The table below lists the work function, density of states near the Fermi level, surface energy and mean nearest-neighbour distance of 14 films with (001) faces, all calculated with PBEsol in Quantum ESPRESSO.

```
crystal        crystal structure    film  work function (eV)  DOS within 0.2 eV of the Fermi level (states/eV per atom)  surface energy (J/m²)  mean nearest-neighbour distance (Å)
LaBi(001)              rock salt   9.8 Å                 3.6                                                      0.130                   0.54                               3.2308
TaC(001)               rock salt   8.9 Å                 3.6                                                      0.307                   1.88                               2.1242
Cu(001)                      fcc  14.3 Å                 4.7                                                      0.319                   1.84                               2.4997
HfNb2CN2(001)               Immm  14.1 Å                 3.4                                                      0.377                   2.30                               2.1602
BaHgPb(001)                 C2/m  12.2 Å                 2.8                                                      0.490                   0.49                               3.1755
HfMoSi(001)                 Pnma  12.2 Å                 4.4                                                      0.527                   2.66                               2.5613
Nb3CN2(001)                 Immm   4.7 Å                 3.7                                                      0.528                   2.27                               2.1325
Ta2WSi6(001)                C222  13.0 Å                 4.1                                                      0.597                   2.48                               2.5404
ScC(001)               rock salt  18.5 Å                 4.3                                                      0.735                   1.49                               2.2908
AgW2(001)                   Fmmm  20.8 Å                 5.8                                                      0.750                   4.07                               2.6938
FeCoP(001)                  Pnma   6.5 Å                 4.6                                                      0.832                   2.42                               2.1784
Mo(001)                      bcc   9.4 Å                 4.0                                                      0.964                   3.55                               2.6225
Ir(001)                      fcc   9.6 Å                 5.7                                                      1.015                   3.34                               2.6481
RhRu(001)                   C2/m   4.1 Å                 5.1                                                      1.527                   2.90                               2.5507
```

Where the surface energy is higher, the density of states near the Fermi level is usually higher too. Take HfNb2CN2(001) (surface energy 2.30 J/m², density of states near the Fermi level 0.377 states/eV per atom) and ScC(001) (surface energy 1.49 J/m², density of states near the Fermi level 0.735 states/eV per atom). The first has the higher surface energy, but its density of states near the Fermi level is lower, which goes against the trend. Of all the entries, RhRu(001) has the highest density of states near the Fermi level, at 1.527 states/eV per atom, and LaBi(001) has the lowest, at 0.130 states/eV per atom.